The 9 crystals of space group P4mm that contain aluminium in the table were treated with SevenNet-0 in SevenNet, and their formation energy and lattice parameter a are given as calculated.

| crystal | formation energy (eV/atom) | a (Å) |
|---|---|---|
| LiZnAl | -0.05 | 2.77 |
| Al2NiCu2Ag | -0.29 | 3.05 |
| Mn2Al2SiGe | -0.29 | 3.86 |
| TaAlCoNi | -0.46 | 2.77 |
| MnAl4CoNi4 | -0.54 | 2.89 |
| TaAlCoIr | -0.64 | 2.92 |
| Al5Ni3CuRh | -0.67 | 2.88 |
| Nb2Al5Cu2Rh5 | -0.70 | 2.95 |
| Al3CoNiRu | -0.70 | 2.93 |

No consistent trend links the formation energy to the lattice parameter a here.